Calculated lattice parameter b, volume per atom and density for crystals of space group P1 that contain nitrogen

We calculated the lattice parameter b, volume per atom and density of 9 crystals of space group P1 that contain nitrogen with LDA. The calculations were run in CP2K, and the results are collected in the table below. The mean atomic mass listed here follows from the formula alone and is not an output of the calculations.

| crystal | b (Å) | volume per atom (Å³) | mean atomic mass (u) | density (g/cm³) |
|---|---|---|---|---|
| Al3InB2N6 | 4.676 | 9.79 | 25.12 | 4.3 |
| Mg3ZnSi2Ge2N8 | 5.322 | 10.84 | 28.24 | 4.3 |
| Al10GaInP6N6 | 6.913 | 14.87 | 30.18 | 3.4 |
| ZrSi2GeN4O2 | 5.467 | 13.21 | 30.80 | 3.9 |
| ScAl6Ga4InN12 | 6.018 | 11.18 | 32.03 | 4.8 |
| MgZn3Si2Ge2N8 | 5.296 | 10.60 | 33.37 | 5.2 |
| Al3Ga2InN6 | 5.501 | 11.26 | 34.94 | 5.2 |
| ScAlGa2In2N6 | 5.734 | 12.67 | 43.76 | 5.7 |
| YScIn2N4 | 6.562 | 12.42 | 52.44 | 7.0 |

As a rule, crystals with a larger volume per atom also have a larger lattice parameter b, though the tendency is not strict. Compare ZrSi2GeN4O2 with ScAl6Ga4InN12: the volume per atom of ZrSi2GeN4O2 is larger (13.21 Å³ against 11.18 Å³), while its lattice parameter b is smaller (5.467 Å against 6.018 Å). This runs against the tendency. Among these crystals the lattice parameter b is largest for Al10GaInP6N6 and smallest for Al3InB2N6, with values of 6.913 Å and 4.676 Å.